**Summary of computed minimum direct gap and effective electron mass for crystals that contain sulfur**

Calculations with HSE06, carried out in VASP, gave the minimum direct gap and effective electron mass of 8 crystals that contain sulfur shown in the table. All crystal structures had been relaxed with r2SCAN+rVV10 before these calculations. The mean atomic mass column was determined from the composition alone and did not depend on the calculations.

| crystal | structure | minimum direct gap (eV) | electron mass (mₑ) | mean atomic mass (u) |
|---|---|---|---|---|
| PbS | Cmcm | 1.68 | 0.2 | 119.6 |
| PbS2 | P6_3mc | 1.00 | 0.3 | 90.4 |
| PtS2 | P6_3mc | 1.93 | 0.3 | 86.4 |
| ZrS2 | P6_3mc | 2.43 | 0.7 | 51.8 |
| ZnS | Cmcm | 3.27 | 0.5 | 48.7 |
| TiS2 | P6_3mc | 1.15 | 0.7 | 37.3 |
| MgS | Cmcm | 4.21 | 0.5 | 28.2 |
| CS2 | Pa-3 | 4.18 | 1.9 | 25.4 |

Of the crystals in the table, CS2 had the largest effective electron mass (1.9 mₑ) and PbS the smallest effective electron mass (0.2 mₑ). The effective electron mass tended to be smaller where the mean atomic mass was higher, with some exceptions. Compared with MgS, ZrS2 had a higher mean atomic mass (51.8 u against 28.2 u) but a larger effective electron mass (0.7 mₑ against 0.5 mₑ), contrary to the trend.